Crystals of four elements: densities of states near the Fermi level

Let's look at 11 crystals of four elements. We use VASP 6.6.1 with rSCAN to calculate their densities of states near the Fermi level, and the table sums them up. Before these calculations, we relax the crystal structures with a different method, LDA. We don't compute the mean atomic mass. It follows directly from the chemical formula.

```
crystal     structure  DOS within 0.2 eV of the Fermi level (states/eV per atom)  mean atomic mass (u)
LiCdAu2Pd4       Pmmm                                                       0.37                117.37
CdSnTeSe         Pmm2                                                       0.11                109.42
HfCrW2N2         P4mm                                                       0.34                104.36
Li2AgAuSn2      P-6m2                                                       0.25                 92.69
Ba2HfNbO6      P4/mmm                                                       0.26                 64.21
Zr3HfC2N2          Cm                                                       0.23                 63.02
FeCoPb2O6       Fm-3m                                                       0.49                 62.52
Ni2PdPtO4        C2/m                                                       0.65                 60.36
Ti4CdSnC2       P-6m2                                                       0.34                 55.83
Mn2CrAlN       P4/mmm                                                       0.60                 40.57
Si3GeSnC3          Pm                                                       0.08                 38.95
```

Sorting by density of states near the Fermi level doesn't sort the crystals by mean atomic mass in any clear way. Averaging the density of states near the Fermi level over the 4 crystals that contain tin gives 0.20 states/eV per atom. Over the remaining crystals it gives 0.42 states/eV per atom. Of all these crystals, Si3GeSnC3 shows the lowest density of states near the Fermi level at 0.08 states/eV per atom, while Ni2PdPtO4 reaches 0.65 states/eV per atom, the highest density of states near the Fermi level here.